Point defects in crystals that contain bismuth compared by maximum atomic spin moment and maximum gap near the Fermi level

What follows is a table of 9 point defects in crystals that contain bismuth, each given with its maximum atomic spin moment and maximum gap near the Fermi level. None of these figures was measured: they come from calculations with PBE, carried out in SIESTA. Relaxation of the crystal structures preceded these calculations and was carried out with PBEsol.

| crystal | crystal structure | defect | max. spin moment of an atom (μB) | max. gap near the Fermi level (eV) |
|---|---|---|---|---|
| AlBiO3 | R3c | Pb-doped, cell of 40 atoms | 0.24 | 1.2 |
| Li7BiO6 | R3 | F-doped, cell of 28 atoms | 0.18 | 2.1 |
| Bi2Te3 | – | Bi vacancy, sheet, cell of 34 atoms | 0.27 | 0.7 |
| LaFeBi2O6 | R3 | Cd-doped, cell of 30 atoms | 4.00 | 0.6 |
| NbSi2BiO8 | I-4m2 | F-doped, cell of 36 atoms | 0.35 | 1.1 |
| GeBi2Te4 | – | Ge vacancy, sheet, cell of 27 atoms | 0.00 | 0.4 |
| MnBiSbTe4 | – | Sn-doped, sheet, cell of 28 atoms | 4.39 | 0.2 |
| BiSbTe3 | – | 14.3% Si, sheet | 0.18 | 0.3 |
| LaBiO3 | R3c | Pb-doped, cell of 30 atoms | 0.21 | 2.6 |

- Of all the entries, Pb-doped LaBiO3 shows the largest maximum gap near the Fermi level and Sn-doped MnBiSbTe4 the smallest: 2.6 eV against 0.2 eV.
- Knowing the maximum gap near the Fermi level of one of these crystals says little about its maximum atomic spin moment.
- A mean maximum gap near the Fermi level of 0.4 eV is found for the 4 entries that contain tellurium, compared with 1.5 eV for the rest.